# Crystals of space group I4/mmm: computed mean nearest-neighbour distance and density of states near the Fermi level

We calculate the mean nearest-neighbour distance and density of states near the Fermi level of 21 crystals of space group I4/mmm with rev-vdW-DF2, using VASP, and collect the results in the table below.

```
crystal   mean nearest-neighbour distance (Å)  DOS within 0.2 eV of the Fermi level (states/eV per atom)
AuF                                      2.41                                                      1.059
LaNi2Sn2                                 2.70                                                      0.806
LaNi2Si2                                 2.51                                                      0.796
Mn2TlS2                                  2.44                                                      0.796
Al3Mo                                    2.68                                                      0.779
TlCo2S2                                  2.42                                                      0.693
CuF                                      2.17                                                      0.614
TlCu2S2                                  2.54                                                      0.579
WP2                                      2.62                                                      0.572
Ge2Sn                                    2.93                                                      0.538
FePb2N2                                  2.09                                                      0.517
MoN                                      2.08                                                      0.463
Nb3CN2                                   2.18                                                      0.458
Br                                       2.86                                                      0.449
LiMg2P2                                  2.69                                                      0.403
LiCd2P2                                  2.69                                                      0.388
Ti2CS2                                   2.23                                                      0.343
AgF                                      2.39                                                      0.308
CaCu2Si2                                 2.52                                                      0.305
MnPb2N2                                  2.10                                                      0.273
LuCu2Si2                                 2.47                                                      0.203
```

AuF gives the highest density of states near the Fermi level, 1.059 states/eV per atom. At the other end, LuCu2Si2 gives 0.203 states/eV per atom. In this table the density of states near the Fermi level and the mean nearest-neighbour distance show no clear relation.